Mean nearest-neighbour distance, elastic constant C11 and elastic constant C33 of elemental crystals

This data set holds 6 elemental crystals with their mean nearest-neighbour distance, elastic constant C11 and elastic constant C33, all calculated with SevenNet-0 using SevenNet.

| crystal | structure | mean nearest-neighbour distance (Å) | C11 (GPa) | C33 (GPa) |
|---|---|---|---|---|
| Ni | hcp | 2.48 | 344 | 384.0 |
| Fe | hcp | 2.41 | 251 | 298.1 |
| Co | hcp | 2.47 | 162 | 209.1 |
| Al | hcp | 2.85 | 113 | 94.0 |
| Al | P6_3/mmc | 2.85 | 113 | 102.4 |
| Au | I4/mmm | 2.90 | 110 | 189.6 |

At the two ends of the range of elastic constant C33 stood Ni with 384.0 GPa and Al (hcp) with 94.0 GPa. In most pairs of crystals, the one with the higher elastic constant C33 also had the higher elastic constant C11. An example that did not follow was Au against Al (hcp). The elastic constant C33 was 189.6 GPa for Au and 94.0 GPa for Al (hcp), yet the elastic constant C11 of Au (110 GPa) was lower than that of Al (hcp) (113 GPa).